Computed values of the volume per atom and lattice parameter c are given for 10 crystals of the NiAs type. We used CHGNet 0.3.0 within the chgnet package. The mean atomic mass is not a computed result. It follows directly from the chemical formula.

```
crystal,volume per atom (Å³),mean atomic mass (u),c (Å)
FeSe,15.990,67,5.067
NbAs,18.108,84,7.303
FeS,12.081,44,5.075
FeTe,18.393,92,5.097
PtTe,22.330,161,5.875
MnTe,22.735,91,6.064
AlAs,18.624,51,6.074
FeSi,11.413,42,6.956
HfP,18.050,105,6.654
GaN,9.922,42,5.128
```

Among these crystals, the volume per atom is largest for MnTe (22.735 Å³). It is smallest for GaN (9.922 Å³). Crystals with a higher mean atomic mass tend to have a larger volume per atom. The trend is not strict. Compare HfP with AlAs. The mean atomic mass is higher for HfP (105 u against 51 u). The volume per atom is smaller for HfP (18.050 Å³ against 18.624 Å³). Along the series FeS 12.081 Å³, FeSe 15.990 Å³, FeTe 18.393 Å³, one element moves down its group. The volume per atom rises at each step.